**Silicon vacancies: maximum shift of a host atom and outward shift of the neighbours**

For 7 silicon vacancies, the maximum shift of a host atom and outward shift of the neighbours were computed at the GFN1-xTB level with tblite. The results are collected in the table.

```
crystal,crystal structure,defect,max. shift of a host atom (Å),mean outward shift of neighbours (Å)
Si3Ge13,Cm,"Si vacancy (site 3 of 3), cell of 31 atoms",0.13,-0.1
Si2GeN4,Imma,"Si vacancy (4-fold site), cell of 27 atoms",0.58,0.4
Si2Ge,I-4m2,"Si vacancy (next to 4 Ge), cell of 29 atoms",0.14,-0.1
Si2GeSn,Pmm2,"Si vacancy (next to 4 Sn), cell of 23 atoms",0.75,-0.7
SiSn3,P-4m2,"Si vacancy, cell of 31 atoms",0.68,-0.7
Si,I4_1/amd,"Si vacancy, +1% biaxial strain in the (001) plane, cell of 31 atoms",0.50,-0.4
SiGeSn,P3m1,"Si vacancy (next to 4 Sn), cell of 23 atoms",0.70,-0.6
```

Where the maximum shift of a host atom is larger, the outward shift of the neighbours is, as a rule, smaller. Against this trend, the outward shift of the neighbours of the Si vacancy in Si2GeN4 (0.4 Å) is larger than that of the Si vacancy in Si3Ge13 (−0.1 Å), even though the maximum shift of a host atom of the Si vacancy in Si2GeN4 (0.58 Å) is larger than that of the Si vacancy in Si3Ge13 (0.13 Å). Among the crystals listed, the Si vacancy in Si2GeSn has the largest maximum shift of a host atom, at 0.75 Å, and the Si vacancy in Si3Ge13 the smallest, at 0.13 Å. A mean maximum shift of a host atom of 0.71 Å is found for the 3 crystals that contain tin, compared with 0.34 Å for the remainder.